### The mean nearest-neighbour distance, minimum optical phonon frequency and maximum zone-centre phonon frequency without LO shift of crystals that contain hafnium from calculation

I calculated the mean nearest-neighbour distance, minimum optical phonon frequency and maximum zone-centre phonon frequency without LO shift of 8 crystals that contain hafnium with MACE-MPA-0, using MACE, and collect the results in the table below. The mean atomic mass is given for reference and comes from the chemical formula, not from any calculation.

| crystal | structure | mean nearest-neighbour distance (Å) | min. optical phonon at Γ (cm⁻¹) | mean atomic mass (u) | max. phonon at Γ, no LO shift (cm⁻¹) |
|---|---|---|---|---|---|
| HfSiSnO6 | P2 | 1.769 | -61.7 | 46.8 | 957.16 |
| Zr2HfN3 | P2_1/m | 2.258 | 92.6 | 67.2 | 481.59 |
| ZrHf5N6 | P-6m2 | 2.268 | 60.3 | 89.0 | 588.31 |
| La2HfNiO6 | P4/mmm | 2.142 | -109.3 | 61.1 | 692.32 |
| HfTi2CN2 | I4mm | 2.100 | 142.2 | 52.4 | 633.13 |
| Zr2HfSiO8 | I-4m2 | 1.855 | 11.0 | 43.1 | 904.70 |
| Hf4Hg3SnO12 | Im-3 | 2.172 | -99.9 | 81.3 | 711.64 |
| CaLiHfNbO6 | F-43m | 2.175 | -244.6 | 41.4 | 903.32 |

The mean nearest-neighbour distance and the maximum zone-centre phonon frequency without LO shift broadly run against each other in this table. A larger mean nearest-neighbour distance usually comes with a lower maximum zone-centre phonon frequency without LO shift. This does not hold for CaLiHfNbO6 and HfTi2CN2. Although CaLiHfNbO6 has the larger mean nearest-neighbour distance (2.175 Å against 2.100 Å), its maximum zone-centre phonon frequency without LO shift (903.32 cm⁻¹) is higher than that of HfTi2CN2 (633.13 cm⁻¹). In this set, the mean nearest-neighbour distance is largest for ZrHf5N6 and smallest for HfSiSnO6, at 2.268 Å and 1.769 Å respectively.

When reading the phonon frequencies in the table, a negative sign should be taken to mean an imaginary frequency. I take such a result to indicate that the structure is not stable as given.